# Calculated mean nearest-neighbour distance and Poisson's ratio of crystals that contain indium

Calculations with PBEsol+D3, run in SIESTA 5.4.2, provide the mean nearest-neighbour distance and Poisson's ratio of the 16 crystals that contain indium below.

| crystal | structure | mean nearest-neighbour distance (Å) | Poisson's ratio |
|---|---|---|---|
| InAlN2 | P-4m2 | 1.97 | 0.3087 |
| In2HgS4 | I-4 | 2.49 | 0.3076 |
| LiInO2 | R-3m | 2.21 | 0.2742 |
| InP | zinc blende | 2.55 | 0.2946 |
| In3AsP2 | C222_1 | 2.56 | 0.3028 |
| ZnIn2SnO6 | R3 | 2.06 | 0.3315 |
| Ga3InAs4 | P-43m | 2.48 | 0.2736 |
| MgGaInSe4 | R3m | 2.53 | 0.4015 |
| MgGaInO4 | R3m | 1.99 | 0.3345 |
| In2TeSe | R3m | 2.74 | 0.2896 |
| InAs | zinc blende | 2.63 | 0.3104 |
| In2TeSe | P6_3mc | 2.74 | 0.2927 |
| AlGaIn2O6 | P-6m2 | 1.97 | 0.3126 |
| InSe | P6_3/mmc | 2.66 | 0.2952 |
| InBiTeSe2 | R3m | 2.85 | 0.3358 |
| AlInBiP | P3m1 | 2.51 | 0.3086 |

In2HgS4 and AlGaIn2O6 have nearly the same Poisson's ratio (0.3076 and 0.3126) but clearly different mean nearest-neighbour distances (2.49 Å and 1.97 Å). Knowing the Poisson's ratio of a crystal here says little about its mean nearest-neighbour distance.